# Crystals of four elements: effective hole mass and mean nearest-neighbour distance

For 18 crystals of four elements, we compute the effective hole mass and mean nearest-neighbour distance with PBEsol, using VASP 6.6.1, and collect the results in the table below. We do not calculate the mean atomic mass. We take it from the formula of each crystal.

| crystal | hole mass (mₑ) | mean nearest-neighbour distance (Å) | mean atomic mass (u) |
|---|---|---|---|
| TaSi2BiO8 (I-4m2) | 0.56 | 1.7382 | 47.84 |
| BeCd4Te3Se2 (Imm2) | 0.18 | 2.6282 | 99.94 |
| Ca8MgCdSe10 (P3m1) | 0.35 | 2.8184 | 62.35 |
| ZrTiSn2O6 (P4mm) | 0.46 | 2.0246 | 47.25 |
| Al4Ga4SbAs7 (Pm) | 0.13 | 2.4634 | 64.56 |
| LaScZnO4 (I4mm) | 0.71 | 1.9727 | 44.75 |
| Na4CrSO8 (Amm2) | 3.89 | 1.7804 | 21.71 |
| YScInN3 (Cmcm) | 0.38 | 2.2758 | 48.45 |
| Zn2SiGeAs4 (I-4) | 0.11 | 2.3982 | 66.40 |
| NbAlPb2O6 (Pmm2) | 0.46 | 2.0397 | 63.03 |
| SrNb2Sn3O9 (P-3m1) | 0.65 | 2.0906 | 51.57 |
| Al4GaIn7N12 (P3m1) | 0.21 | 1.9970 | 47.89 |
| Be3CdSe2S2 (P3m1) | 0.64 | 2.1774 | 45.19 |
| Cs2LiGaCl6 (R-3m) | 1.62 | 2.6306 | 55.52 |
| Cs3Mg3Br7Cl2 (C2/m) | 1.21 | 2.8134 | 73.46 |
| Al2GaSb2P (Imm2) | 0.15 | 2.4709 | 66.36 |
| K3TaNb2O9 (P4mm) | 1.60 | 2.1111 | 41.87 |
| Li2BiSbO6 (R3) | 2.04 | 1.9930 | 44.06 |

As a rule, the table shows a larger mean nearest-neighbour distance for crystals whose mean atomic mass is higher. Compared with K3TaNb2O9, TaSi2BiO8 goes against the trend. It has a higher mean atomic mass, 47.84 u instead of 41.87 u, and still its mean nearest-neighbour distance of 1.7382 Å is smaller than the 2.1111 Å of K3TaNb2O9.